**Mean nearest-neighbour distance and surface energy in films with (11-20) faces that contain arsenic**

The table lists the mean nearest-neighbour distance and surface energy of 6 films with (11-20) faces that contain arsenic, all calculated with PET-OMat-S in UPET.

```json
[
  {"crystal": "Ga2InAs3(11-20)", "crystal structure": "P3m1", "film": "6.2 Å", "mean nearest-neighbour distance (Å)": 2.5084, "surface energy (J/m²)": 0.507},
  {"crystal": "AlInSbAs(11-20)", "crystal structure": "R3m", "film": "6.4 Å", "mean nearest-neighbour distance (Å)": 2.5950, "surface energy (J/m²)": 0.399},
  {"crystal": "GaIn2SbAs2(11-20)", "crystal structure": "P3m1", "film": "6.5 Å", "mean nearest-neighbour distance (Å)": 2.6248, "surface energy (J/m²)": 0.382},
  {"crystal": "NiAs(11-20)", "crystal structure": "NiAs type", "film": "7.2 Å", "mean nearest-neighbour distance (Å)": 2.3497, "surface energy (J/m²)": 0.966},
  {"crystal": "B2SbAs(11-20)", "crystal structure": "R3m", "film": "5.3 Å", "mean nearest-neighbour distance (Å)": 2.0208, "surface energy (J/m²)": 1.193},
  {"crystal": "Al2SbAs(11-20)", "crystal structure": "R3m", "film": "6.3 Å", "mean nearest-neighbour distance (Å)": 2.5204, "surface energy (J/m²)": 0.589}
]
```

Crystals with a higher surface energy mostly have a smaller mean nearest-neighbour distance. Compare Al2SbAs(11-20) and Ga2InAs3(11-20). The surface energy of Al2SbAs(11-20) is higher, 0.589 J/m² against 0.507 J/m², but its mean nearest-neighbour distance is larger: 2.5204 Å against 2.5084 Å. The mean nearest-neighbour distance ranges from 2.0208 Å for B2SbAs(11-20) to 2.6248 Å for GaIn2SbAs2(11-20).